The table below has 15 crystals that contain antimony in it. The columns are formation energy, minimum optical phonon frequency, maximum zone-centre phonon frequency without LO shift and mean nearest-neighbour distance. None of it is measured. It all comes from MACE-MPA-0+D3(BJ) runs in MACE.

```
crystal,formation energy (eV/atom),min. optical phonon at Γ (cm⁻¹),"max. phonon at Γ, no LO shift (cm⁻¹)",mean nearest-neighbour distance (Å)
Al2InSbAs2 (Cm),-0.230,58.2,351,2.5057
In6SbAsP4 (Cm),-0.151,46.1,327,2.5799
Bi3SbTe6 (R-3m),-0.225,41.4,163,3.0727
Sb2Te2Se (P-1),-0.193,37.6,184,2.9338
In5Sb2As2P (Imm2),-0.111,36.0,315,2.6433
AlGa2In3Sb6 (Cm),-0.060,33.4,302,2.7069
Sb2SeSI2 (Pmc2_1),-0.532,23.5,285,2.7599
ScSb3Te2Se4 (R3m),-0.593,20.3,254,2.8471
NaSbP2Se6 (C2),-0.355,15.2,434,2.3434
InSb3Te5Se (Cm),-0.136,-25.3,172,2.8413
Sb2IBrO2 (P4mm),-1.239,-42.8,433,2.5810
BSbN2 (R3),-0.403,-47.3,1071,1.6011
HfSb2H2O6 (P-3m1),-1.527,-86.2,1947,1.8375
TaSbO4 (Cmmm),-2.254,-117.2,685,2.0457
Li2TaSbO6 (R-3),-2.409,-130.1,832,1.9629
```

Now compare the formation energy with the minimum optical phonon frequency. A higher formation energy mostly comes with a higher minimum optical phonon frequency. Here's an exception. The formation energy of AlGa2In3Sb6, -0.060 eV/atom, is higher than the -0.230 eV/atom of Al2InSbAs2. Even so, the minimum optical phonon frequency of AlGa2In3Sb6 is lower: 33.4 cm⁻¹, where Al2InSbAs2 has 58.2 cm⁻¹. Average the formation energy over the 4 crystals that contain oxygen. You get -1.857 eV/atom. Over the rest, -0.272 eV/atom. Which crystal has the highest formation energy? That's AlGa2In3Sb6, at -0.060 eV/atom. The lowest belongs to Li2TaSbO6, at -2.409 eV/atom.

Here are the phonon frequencies. Watch for negative values. Each one marks an imaginary frequency. That tells us this form of the structure is not stable.